Calculations with PET-OMat-S in UPET 0.3.1 gave the density and longitudinal speed of sound of the 8 crystals of space group R3m shown below.

```
crystal     density (g/cm³)  longitudinal speed of sound (km/s)
Cd5Se4S                 5.2                                 3.6
NiSnAs2                 5.8                                 3.8
CuGeAsSe                5.3                                 4.3
In2AsP                  5.0                                 4.3
NbSi3Ge3C               4.5                                 4.8
Al4CdAs4Te              4.2                                 4.9
Ca4SiGe7                4.0                                 5.0
Y2Sc4GaN7               5.1                                 7.8
```

Where the density is higher, the longitudinal speed of sound is mostly lower. An exception is Y2Sc4GaN7. With a higher density than NbSi3Ge3C (5.1 g/cm³ and 4.5 g/cm³), it has the higher longitudinal speed of sound (7.8 km/s and 4.8 km/s). No crystal in the table exceeds the density of NiSnAs2, which is 5.8 g/cm³. None falls below that of Ca4SiGe7, which is 4.0 g/cm³.